The data set covers 8 films with (010) faces. For each of them the density of states near the Fermi level and net spin moment per atom were calculated in the unnamed plane-wave code with r2SCAN, and the results are listed in the table. The geometries come from an earlier relaxation with PBEsol and were kept as they were for the present calculations.

| crystal | crystal structure | film | DOS within 0.2 eV of the Fermi level (states/eV per atom) | net moment per atom (μB) |
|---|---|---|---|---|
| MnFeCo(010) | – | 8 Å, Mn at the surface | 0.71 | 2.73 |
| GdY5(010) | Amm2 | 3.6 Å | 1.18 | 1.85 |
| MnCoP(010) | Pnma | 3.4 Å | 0.72 | 1.60 |
| AlFeCo(010) | – | 8 Å, Al at the surface | 0.52 | 1.36 |
| FeNiB(010) | Ima2 | 5.0 Å | 0.56 | 0.93 |
| CrW2MoN4(010) | Cm | 5.7 Å | 0.40 | 0.17 |
| Hf2V2SO7(010) | – | 13 Å, S at the surface | 0.27 | 0.17 |
| Al6CoNiRu4(010) | Cmmm | 12.4 Å | 0.51 | 0.06 |

- The net spin moment per atom ranges from 0.06 μB for Al6CoNiRu4(010) up to 2.73 μB for MnFeCo(010).
- Looking at the net spin moment per atom and the density of states near the Fermi level side by side, the two tend to increase together: a larger net spin moment per atom mostly comes with a higher density of states near the Fermi level.
- An example that runs the other way is Hf2V2SO7(010), whose net spin moment per atom of 0.17 μB is larger than the 0.06 μB of Al6CoNiRu4(010), while its density of states near the Fermi level, 0.27 states/eV per atom, is lower than the 0.51 states/eV per atom found for Al6CoNiRu4(010).
- Taken together, the 3 crystals in the table that contain iron reach a mean net spin moment per atom of 1.67 μB, while the others average 0.77 μB.